In this exercise we look at 10 point defects in crystals that contain zirconium. Their maximum shift of a host atom, density of states near the Fermi level and defect formation energy were calculated with PBEsol, using the unnamed plane-wave code, and are listed in the table.

```
crystal      crystal structure                                                                   defect  max. shift of a host atom (Å)  DOS within 0.4 eV of the Fermi level (states/eV per atom)  defect formation energy (eV)
ZrPdAs                   P-62m                                      As-on-Pd antisite, cell of 27 atoms                            0.3                                                      0.522                         1.619
Zr3Ti4N7                  C2/m                        Zr-on-Ti antisite (site 1 of 2), cell of 42 atoms                            0.1                                                      0.393                         0.009
Zr2Rh                   I4/mcm                                      Zr-on-Rh antisite, cell of 24 atoms                            0.1                                                      1.220                         3.696
Zr3TiPt4Si4                 Pm  Ti-on-Zr antisite (next to 6 Pt, 5 Si, 2 Ti and 2 Zr), cell of 24 atoms                            0.1                                                      0.362                         0.554
Zr2SiC                  Pmc2_1                                       C-on-Si antisite, cell of 32 atoms                            0.2                                                      0.323                         0.974
ZrTaTe2Se2                P2/m                                      Zr-on-Se antisite, cell of 24 atoms                            0.2                                                      0.531                         1.755
ZrTiNbN3                  Imm2                                      Zr-on-Nb antisite, cell of 30 atoms                            0.1                                                      0.391                        -1.316
ZrPtGe2                 Pmn2_1                                        Zr interstitial, cell of 33 atoms                            2.0                                                      0.427                         1.074
Zr2Hf3N5                  R-3m                                      Hf-on-Zr antisite, cell of 30 atoms                            0.0                                                      0.302                         0.109
Zr3HfCN3                  Pmmm                        Hf-on-Zr antisite (site 1 of 2), cell of 32 atoms                            0.0                                                      0.293                        -0.021
```

A higher density of states near the Fermi level mostly goes with a higher defect formation energy in this table. The Zr-on-Ti antisite in Zr3Ti4N7 goes against this tendency. Its density of states near the Fermi level is higher than that of the C-on-Si antisite in Zr2SiC (0.393 states/eV per atom against 0.323 states/eV per atom), yet its defect formation energy, 0.009 eV, is lower than the 0.974 eV of the C-on-Si antisite in Zr2SiC. Of all the crystals listed, the Zr-on-Rh antisite in Zr2Rh has the highest density of states near the Fermi level (1.220 states/eV per atom) and the Hf-on-Zr antisite in Zr3HfCN3 the lowest (0.293 states/eV per atom). All defects here are neutral. Their energies refer to atoms exchanged with the pure elements.